**The volume per atom and band gap of crystals that contain oxygen from calculation**

Collected below are the volume per atom and band gap of 11 crystals that contain oxygen, obtained from PBEsol calculations carried out with GPAW 26.7.0.

```
crystal     structure  volume per atom (Å³)  band gap (eV)
TiO2         P6_3/mmc                  24.3           3.32
HfSi2GeO8          P3                  18.7           4.39
K2WOF4           Cmcm                  16.8           0.55
BaSrBi4O12       P2/m                  16.7           1.45
CsZr2BiO6      P4/mmm                  14.2           2.05
Ba2MgMoO6       Fm-3m                  13.1           2.10
CaW2O6          P-31m                  12.8           0.00
NbFePb2O6      P4/mmm                  12.4           0.00
Ca3ZrTi2O9      P-3m1                  12.2           2.28
TaNbO4         P2_1/c                  11.6           0.00
NiO         rock salt                   8.7           0.00
```

A larger band gap generally goes along with a larger volume per atom in this table. The tendency is not without exceptions. Thus Ca3ZrTi2O9 has a larger band gap than K2WOF4 (2.28 eV against 0.55 eV), yet its volume per atom is smaller: 12.2 Å³ compared with 16.8 Å³. A further exception is provided by Ba2MgMoO6 and BaSrBi4O12. Although Ba2MgMoO6 has the larger band gap (2.10 eV against 1.45 eV), its volume per atom is smaller than that of BaSrBi4O12 (13.1 Å³ against 16.7 Å³). The largest volume per atom in the table, 24.3 Å³, belongs to TiO2, whereas NiO has the smallest, 8.7 Å³.